Maximum shift of a host atom and density of states near the Fermi level of point defects in crystals that contain carbon

This table collects calculated maximum shift of a host atom and density of states near the Fermi level for 8 point defects in crystals that contain carbon, obtained with PBEsol in the unnamed code.

| crystal | crystal structure | defect | max. shift of a host atom (Å) | DOS within 0.4 eV of the Fermi level (states/eV per atom) |
|---|---|---|---|---|
| Hf5C2N3 | R-3m | C vacancy, cell of 29 atoms | 0.10 | 0.256 |
| ZrTaC2 | C2/m | Zr vacancy, cell of 31 atoms | 0.09 | 0.236 |
| Hf5TaCN5 | P3m1 | C interstitial, cell of 37 atoms | 0.72 | 0.264 |
| HfMoCN | P3m1 | N-on-C antisite, cell of 36 atoms | 0.01 | 0.361 |
| ZnAl3C3 | R3m | C vacancy (next to 3 Al and 3 Zn), cell of 27 atoms | 0.24 | 0.236 |
| TaNb2C3 | P2/m | Nb vacancy (site 3 of 3), cell of 23 atoms | 0.07 | 0.310 |
| Si4Ge3SnC2 | Cm | Si vacancy (site 3 of 4), cell of 29 atoms | 0.50 | 0.208 |
| Hf2CO | R-3m | N interstitial, cell of 29 atoms | 1.97 | 0.228 |

The values of density of states near the Fermi level span from 0.361 states/eV per atom for the N-on-C antisite in HfMoCN down to 0.208 states/eV per atom for the Si vacancy in Si4Ge3SnC2. A larger maximum shift of a host atom mostly goes with a lower density of states near the Fermi level in this table. The C interstitial in Hf5TaCN5 and the Zr vacancy in ZrTaC2 are one exception to this tendency: the C interstitial in Hf5TaCN5 has the larger maximum shift of a host atom (0.72 Å against 0.09 Å), yet its density of states near the Fermi level is higher (0.264 states/eV per atom against 0.236 states/eV per atom).